**Calculated maximum zone-centre phonon frequency without LO shift and mean nearest-neighbour distance of crystals that contain zirconium**

For 18 crystals that contain zirconium, the table gives maximum zone-centre phonon frequency without LO shift and mean nearest-neighbour distance. The values come from SevenNet-0 calculations that I run in SevenNet 0.13.0.

| crystal | structure | max. phonon at Γ, no LO shift (cm⁻¹) | mean nearest-neighbour distance (Å) |
|---|---|---|---|
| Mg2ZrHfO6 | Fm-3m | 921.05 | 2.212 |
| ZrAl2PbO6 | P4/mmm | 852.22 | 2.003 |
| ZrSi5Ge2C4 | P3m1 | 813.93 | 1.989 |
| Ba3SrZr2Hf2O12 | I4mm | 797.03 | 2.267 |
| KZr2FeO6 | Amm2 | 794.36 | 2.093 |
| ZrSiC2 | R3m | 760.83 | 1.961 |
| ZrSnPb2O6 | I4mm | 745.54 | 2.166 |
| ZrHfGe2O8 | P-4m2 | 695.30 | 1.971 |
| ZrO2 | P2_1/c | 688.64 | 2.110 |
| ZrNiO3 | R-3 | 616.60 | 2.063 |
| ZrGeO3 | cubic perovskite | 614.19 | 2.241 |
| Zr4CN | P2/c | 579.15 | 2.273 |
| Zr2HfCN2 | P-3m1 | 529.78 | 2.286 |
| ZrHf5S2 | C2 | 331.11 | 2.480 |
| ZrHf2TiSe8 | I-42m | 235.88 | 2.618 |
| ZrTiNi2 | Heusler | 188.45 | 2.700 |
| Zr6ZnCu | Pm-3 | 182.88 | 2.819 |
| ZrTi2 | P6/mmm | 135.44 | 2.823 |

The maximum zone-centre phonon frequency without LO shift ranges from 135.44 cm⁻¹ for ZrTi2 up to 921.05 cm⁻¹ for Mg2ZrHfO6. On the whole, the maximum zone-centre phonon frequency without LO shift falls as the mean nearest-neighbour distance rises: where the mean nearest-neighbour distance is larger, the maximum zone-centre phonon frequency without LO shift tends to be lower. Compare Mg2ZrHfO6 with ZrHfGe2O8. The mean nearest-neighbour distance is 2.212 Å for Mg2ZrHfO6 and 1.971 Å for ZrHfGe2O8. The maximum zone-centre phonon frequency without LO shift is 921.05 cm⁻¹ and 695.30 cm⁻¹. So Mg2ZrHfO6 has the larger mean nearest-neighbour distance and yet the higher maximum zone-centre phonon frequency without LO shift. Of the crystals in the table, 3 contain titanium. Their mean maximum zone-centre phonon frequency without LO shift is 186.59 cm⁻¹, against 661.51 cm⁻¹ for the others.